Using UPET with PET-OMat-S, we obtained the Debye temperature, Poisson's ratio, longitudinal speed of sound and shear modulus of 11 crystals of three elements, listed in the table below.

```json
[
  {"crystal": "NbSi2C3 (P3m1)", "elastic Debye temperature (K)": 711.1, "Poisson's ratio": 0.27, "longitudinal speed of sound (km/s)": 8.7, "shear modulus (GPa)": 103.6},
  {"crystal": "Sc2GaN3 (Immm)", "elastic Debye temperature (K)": 702.1, "Poisson's ratio": 0.26, "longitudinal speed of sound (km/s)": 8.3, "shear modulus (GPa)": 113.0},
  {"crystal": "MnCrP2 (P-3m1)", "elastic Debye temperature (K)": 559.4, "Poisson's ratio": 0.26, "longitudinal speed of sound (km/s)": 6.9, "shear modulus (GPa)": 86.4},
  {"crystal": "ZrHf4C5 (I4/mmm)", "elastic Debye temperature (K)": 538.7, "Poisson's ratio": 0.21, "longitudinal speed of sound (km/s)": 6.3, "shear modulus (GPa)": 165.3},
  {"crystal": "MgMnF6 (Fm-3m)", "elastic Debye temperature (K)": 515.1, "Poisson's ratio": 0.28, "longitudinal speed of sound (km/s)": 6.8, "shear modulus (GPa)": 40.0},
  {"crystal": "Hf3CN2 (Cmcm)", "elastic Debye temperature (K)": 503.0, "Poisson's ratio": 0.23, "longitudinal speed of sound (km/s)": 5.9, "shear modulus (GPa)": 161.9},
  {"crystal": "AlFe2Re (Heusler)", "elastic Debye temperature (K)": 351.6, "Poisson's ratio": 0.37, "longitudinal speed of sound (km/s)": 5.4, "shear modulus (GPa)": 64.0},
  {"crystal": "Ni2Cu3Ag (Pm)", "elastic Debye temperature (K)": 350.7, "Poisson's ratio": 0.34, "longitudinal speed of sound (km/s)": 4.9, "shear modulus (GPa)": 54.8},
  {"crystal": "Si4GeSn3 (P-43m)", "elastic Debye temperature (K)": 328.9, "Poisson's ratio": 0.23, "longitudinal speed of sound (km/s)": 5.0, "shear modulus (GPa)": 37.6},
  {"crystal": "Mn2ZnAg (P4/mmm)", "elastic Debye temperature (K)": 308.2, "Poisson's ratio": 0.29, "longitudinal speed of sound (km/s)": 4.2, "shear modulus (GPa)": 40.9},
  {"crystal": "SrRhAs (P6_3/mmc)", "elastic Debye temperature (K)": 236.4, "Poisson's ratio": 0.33, "longitudinal speed of sound (km/s)": 4.0, "shear modulus (GPa)": 25.6}
]
```

- No crystal in the table exceeds the longitudinal speed of sound of NbSi2C3, and none falls below that of SrRhAs.
- In most pairs of crystals, the one with the higher Debye temperature also has the higher longitudinal speed of sound.
- An exception appears between ZrHf4C5 (Debye temperature 538.7 K, longitudinal speed of sound 6.3 km/s) and MgMnF6 (Debye temperature 515.1 K, longitudinal speed of sound 6.8 km/s). The Debye temperature is higher for ZrHf4C5, but its longitudinal speed of sound is lower.